Films that contain gallium and their band gap and electron affinity

The band gap and electron affinity in this table came from HSE06@PBE calculations run in GPAW, one for each of the 17 films that contain gallium. The structures we used had already been relaxed with r2SCAN, a different method from the one used here.

```
crystal           crystal structure    film  band gap (eV)  electron affinity (eV)
AlGaO3(010)                      Cc   5.6 Å          4.926                     3.5
Ga2O3(0001)                    R-3c   9.0 Å          4.535                     3.4
AlGaS3(001)                    C2/m   6.8 Å          3.086                     4.2
Ga5P4N(100)                    Imm2   3.7 Å          2.941                     3.4
GaAlN2(11-20)                  P3m1   4.7 Å          2.792                     3.5
AlGa2InP4(010)                   Cm   7.8 Å          2.448                     3.5
GaInS3(11-20)                   R3c  12.7 Å          2.411                     4.9
GaAgSe2(110)                  I-42d   8.4 Å          2.368                     4.0
GaInP2(11-20)                  P3m1  10.0 Å          2.065                     3.6
AlGaAsP(11-20)                 P3m1   9.8 Å          2.048                     3.6
AlGa2As2P(010)                 Imm2   7.9 Å          1.775                     3.8
AlGa2Sb3(100)                 I-4m2   4.4 Å          1.586                     3.7
GaBP2(11-20)                    R3m   7.1 Å          1.509                     4.3
Al5GaSb6(010)                    Cm  19.8 Å          1.234                     3.8
Al2GaAsP2(11-20)               P3m1   5.9 Å          1.127                     4.8
Al2GaAs2P(11-20)               P3m1   5.9 Å          1.094                     4.7
Ga5As2P3(100)                    C2   4.4 Å          0.468                     4.5
```

On the whole, electron affinity and band gap pulled in opposite directions here. Where the electron affinity was larger, the band gap was mostly smaller. One exception was GaInS3(11-20) against Al5GaSb6(010). GaInS3(11-20) had the larger electron affinity (4.9 eV against 3.8 eV), yet its band gap was larger, 2.411 eV against 1.234 eV. Looking down the band gap column, AlGaO3(010) came out on top with 4.926 eV, while Ga5As2P3(100) was at the other end with 0.468 eV. Among the 5 crystals that contain arsenic, the average band gap was 1.302 eV, against 2.658 eV among all the others.